Band gaps for a set of crystals that contain hafnium

Given below are band gaps of 12 crystals that contain hafnium, as calculated with PBE0 using the unnamed plane-wave code. Prior to these calculations, all structures had been relaxed with r2SCAN. Mean atomic masses are taken from the formulas, not from the calculations.

| crystal | band gap (eV) | mean atomic mass (u) |
|---|---|---|
| Sr3Hf2O7 (I4/mmm) | 6.03 | 60.99 |
| Ba4Zr3HfO12 (P4/mmm) | 5.49 | 59.67 |
| HfO2 (P4_2/nmc) | 7.13 | 70.16 |
| HfSn3O8 (P-42m) | 4.10 | 55.22 |
| HfO2 (P2_1/c) | 6.45 | 70.16 |
| HfTi3O8 (P-42m) | 4.87 | 37.51 |
| Hf3SnO8 (P-43m) | 6.51 | 65.18 |
| Hf2TiVO8 (Cm) | 3.53 | 48.65 |
| HfGe3O8 (P-42m) | 4.32 | 43.70 |
| Zr3HfO8 (Pmmm) | 5.75 | 48.35 |
| Ba3HfTi2O9 (Cmmm) | 4.33 | 55.35 |
| ZrHf3O8 (P-42m) | 6.89 | 62.89 |

Where the band gap is larger, the mean atomic mass is usually higher as well. Against this trend, the mean atomic mass of HfTi3O8 (37.51 u) is lower than that of HfSn3O8 (55.22 u), even though the band gap of HfTi3O8 (4.87 eV) is larger than that of HfSn3O8 (4.10 eV).

Another exception is given by Zr3HfO8 and Ba3HfTi2O9. The band gap of Zr3HfO8 is larger, at 5.75 eV against 4.33 eV, but its mean atomic mass of 48.35 u is lower than that of Ba3HfTi2O9, which is 55.35 u. Averaged over the 3 crystals that contain titanium, the band gap is 4.24 eV. Over the remaining crystals it is 5.85 eV. The largest band gap is found for HfO2 (P4_2/nmc) (7.13 eV), the smallest for Hf2TiVO8 (3.53 eV).